Table of mean nearest-neighbour distance and surface energy for films with (11-20) faces

Listed are 10 films with (11-20) faces and their mean nearest-neighbour distance and surface energy. The calculations used MACE-MPA-0 and were carried out in MACE.

```
crystal,crystal structure,film,mean nearest-neighbour distance (Å),surface energy (J/m²)
Ge2TeSe(11-20),R3m,8.2 Å,2.6593,0.18
PdTe(11-20),NiAs type,4.2 Å,2.6768,0.33
Sn3Te2Se(11-20),P-3m1,6.5 Å,3.0269,0.39
B2SbAs(11-20),R3m,5.4 Å,2.0193,0.64
PtSn(11-20),NiAs type,8.2 Å,2.7199,0.91
InN(11-20),wurtzite,5.3 Å,2.1245,1.38
HfTaSi2(11-20),R-3m,5.5 Å,2.5265,1.75
AlCoNi(11-20),P3m1,3.9 Å,2.3738,1.83
AlN(11-20),wurtzite,9.3 Å,1.8590,2.12
WMoSi2C4(11-20),P3m1,7.7 Å,1.9041,2.25
```

Sn3Te2Se(11-20) has the largest mean nearest-neighbour distance in the table, 3.0269 Å. The smallest mean nearest-neighbour distance belongs to AlN(11-20), at 1.8590 Å. Crystals with a larger mean nearest-neighbour distance tend to have a lower surface energy. HfTaSi2(11-20) and B2SbAs(11-20) go against this. Although HfTaSi2(11-20) has the larger mean nearest-neighbour distance of the two (2.5265 Å and 2.0193 Å), its surface energy of 1.75 J/m² is higher than the 0.64 J/m² of B2SbAs(11-20). Sn3Te2Se(11-20) and Ge2TeSe(11-20) also go against the tendency. Sn3Te2Se(11-20) has the larger mean nearest-neighbour distance (3.0269 Å against 2.6593 Å), yet its surface energy is higher than that of Ge2TeSe(11-20): 0.39 J/m² against 0.18 J/m².